Computed values of net spin moment per atom, work function and surface energy, films that contain arsenic

Listed below are the net spin moment per atom, work function and surface energy of 13 films that contain arsenic, as calculated with PBEsol in GPAW.

| crystal | crystal structure | film | net moment per atom (μB) | work function (eV) | surface energy (J/m²) |
|---|---|---|---|---|---|
| CaCo2As2(101) | I4/mmm | 11.0 Å | 0.05 | 4.606 | 1.219 |
| CaFe2AsP(100) | I4mm | 7.7 Å | 0.19 | 4.078 | 1.838 |
| Cr2AlAs(100) | P2_1 | 14.0 Å | 0.26 | 4.283 | 1.729 |
| CeNiAs(11-20) | P6_3/mmc | 4.0 Å | 0.32 | 3.643 | 1.514 |
| LaMnAs(100) | P4/nmm | 8.0 Å | 0.52 | 2.724 | 1.033 |
| KMnFeAs2(110) | Cmme | 9.7 Å | 0.69 | 3.675 | 1.068 |
| CsFe2SiAs(100) | I4mm | 5.5 Å | 0.77 | 2.719 | 0.879 |
| Mn2AsP(010) | Pmc2_1 | 17.7 Å | 0.84 | 3.772 | 2.251 |
| KFe2As2(101) | I4/mmm | 3.6 Å | 0.87 | 4.344 | 1.011 |
| CsFe2As2(101) | I4/mmm | 3.6 Å | 0.87 | 4.058 | 0.919 |
| SrMn2As2(11-20) | P-3m1 | 7.9 Å | 1.09 | 3.403 | 0.918 |
| MnCoAs(100) | P4/nmm | 3.6 Å | 1.43 | 4.580 | 1.784 |
| Mn2As(100) | P4/nmm | 8.9 Å | 1.70 | 4.114 | 1.663 |

The surface energy does not follow the net spin moment per atom in any clear way in this set.